Calculations with rev-vdW-DF2 in Quantum ESPRESSO 7.5 give the effective electron mass, minimum direct gap and effective hole mass of the 8 crystals that contain germanium shown in the table.

```
crystal   structure  electron mass (mₑ)  minimum direct gap (eV)  hole mass (mₑ)
GeS            Cmcm                0.27                      1.0           0.136
GeSnTeSe     P2_1/m                0.19                      0.5           0.341
Ge4SeS3          Pm                0.26                      1.1           0.469
ZnGeO2         C2/m                0.21                      1.4           0.873
MgGeO2       Cmc2_1                0.42                      2.4           1.006
Ge3SnO6          R3                1.28                      3.2           1.197
GePbO2           Pc                0.57                      2.4           1.547
GeSnF4       P4/nmm                1.24                      2.9           1.765
```

- Among these crystals the minimum direct gap is largest for Ge3SnO6 (3.2 eV) and smallest for GeSnTeSe (0.5 eV).
- In most cases the effective electron mass is larger where the minimum direct gap is larger.
- Although the minimum direct gap of ZnGeO2 is larger than that of GeS (1.4 eV against 1.0 eV), its effective electron mass is smaller (0.21 mₑ against 0.27 mₑ).
- The minimum direct gap averages 2.4 eV among the 4 crystals that contain oxygen and 1.4 eV among the rest.